# A table of films that contain gallium with electron affinity, ionisation energy and band gap

Here are 19 films that contain gallium. We calculated their electron affinity, ionisation energy and band gap with HSE06@PBE, using GPAW. Structures first, then these numbers. The structures were relaxed with LDA.

| crystal | crystal structure | film | electron affinity (eV) | ionisation energy (eV) | band gap (eV) |
|---|---|---|---|---|---|
| GaPO4(110) | C222_1 | 9.7 Å | 3.4 | 9.413 | 5.970 |
| AlGaO3(001) | C2/m | 5.5 Å | 4.5 | 8.320 | 3.865 |
| Ga3InO6(100) | – | 12 Å, In at the surface | 3.9 | 7.766 | 3.869 |
| LiGaO2(11-20) | R-3m | 7.2 Å | 2.8 | 7.073 | 4.233 |
| AgGaS2(110) | I-42d | 4.0 Å | 3.4 | 7.061 | 3.634 |
| BeGaAgS3(100) | P-1 | 14.6 Å | 5.2 | 6.825 | 1.643 |
| GaInO3(0001) | R-3 | 4.7 Å | 3.5 | 6.506 | 2.984 |
| GaTlSe2(100) | I4/mcm | 7.8 Å | 4.8 | 6.112 | 1.324 |
| GaInN2(11-20) | P3m1 | 6.6 Å | 4.2 | 6.097 | 1.854 |
| Ga3AlAs4(010) | Cm | 4.0 Å | 3.4 | 5.969 | 2.520 |
| GaIn2P3(100) | Imm2 | 4.0 Å | 3.4 | 5.836 | 2.431 |
| GaAl3As4(010) | Cm | 6.0 Å | 4.2 | 5.817 | 1.588 |
| AlGa2In2As5(010) | Cm | 4.1 Å | 3.3 | 5.599 | 2.263 |
| Ga2InAs3(100) | Imm2 | 4.1 Å | 3.4 | 5.527 | 2.166 |
| Ga2AsP(11-20) | R3m | 9.7 Å | 4.1 | 5.465 | 1.400 |
| GaAlAs2(010) | Cm | 17.9 Å | 3.6 | 5.455 | 1.854 |
| GaIn2AsP2(010) | Imm2 | 6.1 Å | 4.3 | 5.231 | 0.941 |
| GaAs(10-10) | wurtzite | 10.3 Å | 3.5 | 5.219 | 1.671 |
| Ga2SbAs(110) | – | 9 Å, As at the surface | 3.8 | 4.968 | 1.134 |

Put the band gap next to the ionisation energy. Mostly, when one goes up, so does the other. The trend isn't perfect. Compare Ga2InAs3(100) with GaTlSe2(100). Band gap: 2.166 eV and 1.324 eV. Ionisation energy: 5.527 eV and 6.112 eV. So Ga2InAs3(100) has the larger band gap, but its ionisation energy is lower. Which crystal has the largest band gap? That's GaPO4(110), at 5.970 eV. The smallest belongs to GaIn2AsP2(010), at 0.941 eV. Now group them. Crystals that contain oxygen: 5 of them, mean band gap 4.184 eV. All the others: mean band gap 1.887 eV.